### Calculated volume per atom, lattice parameter c and band gap of crystals of space group P-62m that contain nitrogen

For this report, the volume per atom, lattice parameter c and band gap of 14 crystals of space group P-62m that contain nitrogen were calculated with rev-vdW-DF2 using VASP, and the results are collected in the following table.

| crystal | volume per atom (Å³) | c (Å) | band gap (eV) |
|---|---|---|---|
| ScB5N6 | 9.4 | 6.09 | 2.35 |
| AlB5N6 | 9.5 | 6.41 | 3.79 |
| B6PN5 | 10.0 | 6.64 | 1.09 |
| B6AsN5 | 10.3 | 6.67 | 0.77 |
| ScBN2 | 10.7 | 5.36 | 0.00 |
| B6SbN5 | 10.8 | 6.66 | 0.00 |
| AlBN2 | 11.1 | 6.43 | 2.55 |
| GaBN2 | 11.5 | 6.51 | 2.33 |
| Al5BN6 | 11.8 | 5.90 | 2.22 |
| GaPN2 | 12.1 | 5.47 | 0.00 |
| BSbN2 | 12.2 | 5.73 | 0.00 |
| InBN2 | 12.4 | 6.19 | 1.06 |
| Ga5BN6 | 12.8 | 6.15 | 1.72 |
| GaInN2 | 17.5 | 7.02 | 0.31 |

Of all the crystals in the table, GaInN2 has the largest lattice parameter c at 7.02 Å, while ScBN2 has the smallest lattice parameter c at 5.36 Å. The lattice parameter c does not follow the band gap in any obvious pattern across this set of crystals.